## Computed net spin moment per atom, density of states near the Fermi level and work function for films that contain manganese

Computed with vdW-DF2 (SIESTA): net spin moment per atom, density of states near the Fermi level and work function for 6 films that contain manganese. All structures had been relaxed with PBEsol before these runs.

\begin{tabular}{lrrrrr}
\hline
crystal & crystal structure & film & net moment per atom (μB) & DOS within 0.2 eV of the Fermi level (states/eV per atom) & work function (eV) \\
\hline
NbMnIr2(101) & – & 9 Å, Mn at the surface & 0.825 & 0.87 & 4.342 \\
MnNi(110) & CsCl type & 8.1 Å & 2.147 & 0.56 & 4.391 \\
Mn2CoPd(110) & P4/mmm & 8.3 Å & 2.283 & 0.86 & 4.476 \\
MnSb(10-10) & NiAs type & 3.4 Å & 1.716 & 0.44 & 4.648 \\
MnFe2NiPt2(110) & P4/mmm & 7.6 Å & 1.854 & 0.86 & 4.670 \\
MnCo2Si(110) & Heusler & 7.9 Å & 1.126 & 0.67 & 4.679 \\
\hline
\end{tabular}

I see no consistent link between the net spin moment per atom and the density of states near the Fermi level in these data.